We calculated the substitution energy and density of states near the Fermi level of 14 oxygen-doped crystals. The method was PBEsol, and the program was VASP.

| crystal | crystal structure | defect | substitution energy (eV) | DOS within 0.4 eV of the Fermi level (states/eV per atom) |
|---|---|---|---|---|
| Li4RhH4 | I4/m | O-doped, cell of 36 atoms | -3.60 | 0.1 |
| Hf2HC | R-3m | O-doped, cell of 28 atoms | -2.95 | 0.4 |
| Ta2W3CN4 | P-6m2 | O-doped, cell of 40 atoms | -2.68 | 0.4 |
| Na2BrN | P-6m2 | O-doped, cell of 32 atoms | -1.76 | 0.3 |
| ZrHfTiN3 | Imm2 | O-doped, cell of 30 atoms | -1.54 | 0.4 |
| Ti2N | P4_2/mnm | O-doped, cell of 24 atoms | -1.43 | 0.5 |
| TaNbCN | P3m1 | O-doped, cell of 32 atoms | -1.28 | 0.4 |
| Nb2PC | P6_3/mmc | O-doped, cell of 32 atoms | -1.18 | 0.4 |
| WN | WC type | O-doped, cell of 36 atoms | -0.27 | 0.5 |
| WMo3N4 | Fmm2 | O-doped, cell of 24 atoms | -0.18 | 0.5 |
| TaFeB | P-62m | O-doped, cell of 27 atoms | 0.42 | 0.5 |
| WP | WC type | O-doped, cell of 36 atoms | 0.43 | 0.4 |
| InH2F | P4/mmm | O-doped, cell of 32 atoms | 2.82 | 0.1 |
| WB2 | P6_3/mmc | O-doped, cell of 48 atoms | 3.94 | 0.3 |

We see no clear link between the substitution energy and the density of states near the Fermi level in these data. The substitution energy is highest for O-doped WB2 (3.94 eV) and lowest for O-doped Li4RhH4 (-3.60 eV).

The defects are neutral. Their energies are for atoms exchanged with the pure elements.